### Calculated band gap, formation energy and density of crystals of space group I-4m2 that contain silicon

The following table gives band gap, formation energy and density for each of 9 crystals of space group I-4m2 that contain silicon, as calculated at the PBEsol level in GPAW.

```
crystal    band gap (eV)  formation energy (eV/atom)  density (g/cm³)
ZrTiSi2O8            2.6                     -2.9983            4.315
TaSi2BiO8            1.6                     -2.3916            6.864
HfCoPtSi2            0.0                     -0.7981           11.310
HfSi4C5              0.5                     -0.0983            5.105
NiPtSi               0.0                     -0.6036           11.298
HfCoNiSi2            0.0                     -0.7999            8.865
HfCoPdSi2            0.0                     -0.7325            9.332
SiGe5                0.3                      0.0158            4.826
Si5Ge                0.4                      0.0097            2.869
```

When the crystals are compared pairwise, the one with the higher density mostly has the smaller band gap. An exception is found in TaSi2BiO8 and SiGe5. The density is 6.864 g/cm³ for TaSi2BiO8 and 4.826 g/cm³ for SiGe5, so TaSi2BiO8 has the higher density, while its band gap, 1.6 eV, is larger than that of SiGe5, 0.3 eV.